### Point defects in crystals that contain barium: calculated substitution energy, density of states near the Fermi level and distance to the site's neighbours

This table gives the substitution energy, density of states near the Fermi level and distance to the site's neighbours of 14 point defects in crystals that contain barium, as obtained from PBEsol calculations carried out in the unnamed plane-wave code.

| crystal | crystal structure | defect | substitution energy (eV) | DOS within 0.4 eV of the Fermi level (states/eV per atom) | mean distance to neighbours (Å) |
|---|---|---|---|---|---|
| BaZn2P2 | I4/mmm | As-doped, cell of 25 atoms | 0.11 | 0.092 | 2.5360 |
| BaPtSi3 | I4mm | Fe-doped, cell of 25 atoms | 1.87 | 0.352 | 2.2951 |
| Ba3Zn2Au2P4 | P-3m1 | Ga-doped, cell of 44 atoms | 0.28 | 0.248 | 2.5187 |
| BaSi2 | CdI2 type | W-doped, cell of 27 atoms | 3.97 | 0.467 | 2.7200 |
| Ba5Sn3 | I4/mcm | Ga-doped, cell of 32 atoms | 1.40 | 0.727 | 3.6186 |
| BaIn9Ir2 | P6/mmm | Co-doped, cell of 24 atoms | 0.51 | 0.285 | 2.7219 |
| Ba3LaAs2 | Immm | Cd-doped, cell of 30 atoms | 2.79 | 0.899 | 3.5054 |
| Ba5Ga5Sn | P-6m2 | As-doped, cell of 44 atoms | -0.72 | 0.385 | 3.3418 |
| BaZnPdSb2 | P4/nmm | P-doped, cell of 30 atoms | 0.22 | 0.295 | 2.4891 |
| Ba2Mn3As2O2 | I-4m2 | Ge-doped, cell of 36 atoms | 0.93 | 0.363 | 2.4710 |
| BaNb4O6 | P4/mmm | Sr-doped, cell of 44 atoms | 0.32 | 0.270 | 2.8658 |
| BaCu6As2 | P4/mmm | P-doped, cell of 36 atoms | -0.25 | 0.300 | 2.3333 |
| BaRuO3 | P6_3/mmc | S-doped, cell of 30 atoms | 2.93 | 0.659 | 2.2533 |
| Ba2IrO4 | I4/mmm | Al-doped, cell of 35 atoms | -6.24 | 0.415 | 1.9651 |

We find no clear connection between the substitution energy and the distance to the site's neighbours for these crystals.